## Crystals that contain tantalum: minimum direct gap, effective hole mass and maximum zone-centre phonon frequency without LO shift

Below are minimum direct gap, effective hole mass and maximum zone-centre phonon frequency without LO shift for 15 crystals that contain tantalum. All values come from PBE calculations run in the unnamed plane-wave code.

| crystal | minimum direct gap (eV) | hole mass (mₑ) | max. phonon at Γ, no LO shift (cm⁻¹) |
|---|---|---|---|
| LiTa2HO6 (R3) | 3.679 | 1.89 | 1233.2 |
| NaLiTa2O6 (R32) | 3.065 | 2.39 | 902.6 |
| NaMg2Ta3O10 (P4/mmm) | 2.218 | 1.82 | 887.4 |
| Ta2O5 (Cmmm) | 2.835 | 2.24 | 826.7 |
| Li2TaSbO6 (R3) | 3.402 | 2.19 | 814.5 |
| YTaO4 (P2/c) | 4.444 | 2.06 | 786.0 |
| LaYTa2O8 (C2) | 4.262 | 1.93 | 785.2 |
| YTaPb2O6 (Amm2) | 3.157 | 0.77 | 768.2 |
| Sr2TaSbO6 (I4/m) | 1.891 | 0.38 | 737.2 |
| TaSn2SbO6 (I4/m) | 1.206 | 0.39 | 730.2 |
| ScTaPb2O6 (Amm2) | 2.940 | 0.63 | 717.0 |
| TaAlSn2O6 (P4/mmm) | 1.280 | 0.37 | 711.1 |
| Li2TaNbS6 (R3) | 0.954 | 0.74 | 441.6 |
| TaAu3Se3S (R3m) | 0.909 | 0.46 | 355.6 |
| TaFeSb (half-Heusler) | 1.478 | 0.95 | 266.7 |

For most crystals, the larger the minimum direct gap, the higher the maximum zone-centre phonon frequency without LO shift. YTaO4 and NaLiTa2O6 go against this. YTaO4 has the larger minimum direct gap (4.444 eV against 3.065 eV), yet its maximum zone-centre phonon frequency without LO shift, 786.0 cm⁻¹, is lower than that of NaLiTa2O6, 902.6 cm⁻¹. LaYTa2O8 and NaMg2Ta3O10 also run against the trend. The minimum direct gap of LaYTa2O8 is larger (4.262 eV against 2.218 eV), but the maximum zone-centre phonon frequency without LO shift of LaYTa2O8, 785.2 cm⁻¹, is lower than the 887.4 cm⁻¹ found for NaMg2Ta3O10. At 4.444 eV, the minimum direct gap of YTaO4 is the largest in the table. At 0.909 eV, that of TaAu3Se3S is the smallest. The mean minimum direct gap is 3.954 eV among the 3 crystals that contain yttrium and 2.155 eV among the others.